This table contains 9 crystals of three elements. Their minimum optical phonon frequency and minimum direct gap were computed with PBEsol+D3 in GPAW 26.7.0.

```
crystal                     min. optical phonon at Γ (cm⁻¹)  minimum direct gap (eV)
Cd2SeS (P-6m2)                                           61                     0.21
GaIn2P3 (I-4m2)                                          59                     0.86
GaInS2 (R3m)                                             59                     0.91
Ga2SeS (P-6m2)                                           24                     1.00
GaBP2 (R3m)                                             117                     1.13
BaSnO3 (cubic perovskite)                               128                     1.46
LiGaS2 (R3m)                                             91                     1.55
NaBeSb (P6_3/mmc)                                        53                     1.58
CsZnCl3 (cubic perovskite)                               58                     1.68
```

The minimum optical phonon frequency ranges from 24 cm⁻¹ for Ga2SeS to 128 cm⁻¹ for BaSnO3. No consistent connection is found here between minimum direct gap and minimum optical phonon frequency.